The table lists ionisation energy and electron affinity for 9 films with (100) faces. All values were calculated with PBE in Quantum ESPRESSO.

| crystal | crystal structure | film | ionisation energy (eV) | electron affinity (eV) |
|---|---|---|---|---|
| AlGa3InP5(100) | – | 9 Å, In at the surface | 4.50 | 3.237 |
| Zn3Cd2TeSe4(100) | Imm2 | 8.5 Å | 5.50 | 4.093 |
| Ga5Sb4As(100) | Imm2 | 6.5 Å | 4.67 | 4.473 |
| ZnGeN2(100) | Pna2_1 | 8.3 Å | 5.53 | 4.492 |
| Hf2SeO3(100) | – | 10 Å, Se at the surface | 5.68 | 4.694 |
| TiSnO4(100) | I-4m2 | 3.9 Å | 7.70 | 4.925 |
| Ga2InN3(100) | Cmc2_1 | 15.0 Å | 6.06 | 4.962 |
| Pd3Pt3S4O2(100) | – | 9 Å, O at the surface | 5.31 | 5.257 |
| SnO2(100) | I4/m | 10.8 Å | 7.23 | 6.532 |

- Ionisation energy and electron affinity go together, as a rule. A higher ionisation energy mostly comes with a larger electron affinity.
- Hf2SeO3(100) breaks the tendency. With 5.68 eV, its ionisation energy is higher than the 5.31 eV of Pd3Pt3S4O2(100). Its electron affinity of 4.694 eV is smaller than the 5.257 eV of Pd3Pt3S4O2(100).
- The crystals that contain oxygen, 4 of them, have a mean ionisation energy of 6.48 eV. For those that do not, it is 5.25 eV.
- The ionisation energy ranges from 4.50 eV for AlGa3InP5(100) to 7.70 eV for TiSnO4(100).